The 10 crystals of four elements in this table are compared by formation energy, density and volume per atom. The calculations used MACE-MPA-0+D3(BJ) and were run in MACE 0.3.16.

| crystal | structure | formation energy (eV/atom) | density (g/cm³) | volume per atom (Å³) |
|---|---|---|---|---|
| Ga4TeSeS2 | P3m1 | -0.560 | 4.78 | 23.848 |
| Mg2In2Te2S3 | P-3m1 | -0.848 | 4.49 | 25.844 |
| K2CaH2Br2 | P4/mmm | -1.307 | 2.42 | 27.418 |
| Cs2Sn2I3Br3 | Pmmm | -1.382 | 4.31 | 43.273 |
| HfSi2SnO8 | I-4m2 | -2.878 | 6.16 | 10.821 |
| ScTa2InO8 | P2 | -2.984 | 7.47 | 12.034 |
| Sc2AlGaO6 | R3 | -3.167 | 4.52 | 10.382 |
| LaY3Al4O12 | Im-3m | -3.486 | 5.72 | 10.239 |
| Ba3Hf2TiO9 | P-3m1 | -3.516 | 7.58 | 14.023 |
| La2ScAlO6 | R-3 | -3.667 | 6.17 | 11.998 |

Ba3Hf2TiO9 has the highest density in the table (7.58 g/cm³). The lowest density is found for K2CaH2Br2 (2.42 g/cm³). Sorted by formation energy, the crystals fall roughly into the reverse order by density. A higher formation energy usually comes with a lower density. The tendency does not hold for Ga4TeSeS2 and Cs2Sn2I3Br3. The formation energy of Ga4TeSeS2, -0.560 eV/atom, is higher than that of Cs2Sn2I3Br3, -1.382 eV/atom, but its density, 4.78 g/cm³, is higher than the 4.31 g/cm³ of Cs2Sn2I3Br3. The mean density is 6.27 g/cm³ for the 6 crystals that contain oxygen and 4.00 g/cm³ for all others.